# Static permittivity, electronic permittivity, Poisson's ratio and bulk modulus for crystals of space group Pm-3m that contain fluorine

Listed here are 10 crystals of space group Pm-3m that contain fluorine with their static permittivity, electronic permittivity, Poisson's ratio and bulk modulus. All values were calculated with PBEsol in VASP.

| crystal | static relative permittivity | electronic relative permittivity | Poisson's ratio | bulk modulus (GPa) |
|---|---|---|---|---|
| Ba3SrF8 | 8.2 | 2.39 | 0.314 | 65.0 |
| SrCa3F8 | 7.9 | 2.31 | 0.297 | 83.5 |
| SrCd3F8 | 8.2 | 2.71 | 0.364 | 99.1 |
| K4H3F | 7.7 | 2.61 | 0.219 | 18.6 |
| K4HF3 | 6.5 | 2.21 | 0.256 | 28.2 |
| BaCd3F8 | 9.3 | 2.78 | 0.389 | 93.3 |
| Cs3RbF4 | 10.8 | 2.35 | 0.309 | 26.5 |
| Cs4H3F | 11.1 | 3.13 | 0.235 | 13.3 |
| Na4H3F | 8.0 | 2.79 | 0.196 | 29.5 |
| CsRb3F4 | 8.2 | 2.22 | 0.296 | 28.3 |

For bulk modulus, the extremes are SrCd3F8 with 99.1 GPa and Cs4H3F with 13.3 GPa. Crystals with a higher Poisson's ratio mostly have a higher bulk modulus as well. Compared with Na4H3F, Cs3RbF4 has the higher Poisson's ratio (0.309 against 0.196), but its bulk modulus, 26.5 GPa, is lower than the 29.5 GPa of Na4H3F. A mean bulk modulus of 82.5 GPa holds for the 3 crystals that contain strontium, against 34.0 GPa for all others. Although the Poisson's ratio of Ba3SrF8 (0.314) is close to that of Cs3RbF4 (0.309), their bulk modulus differs clearly, at 65.0 GPa and 26.5 GPa.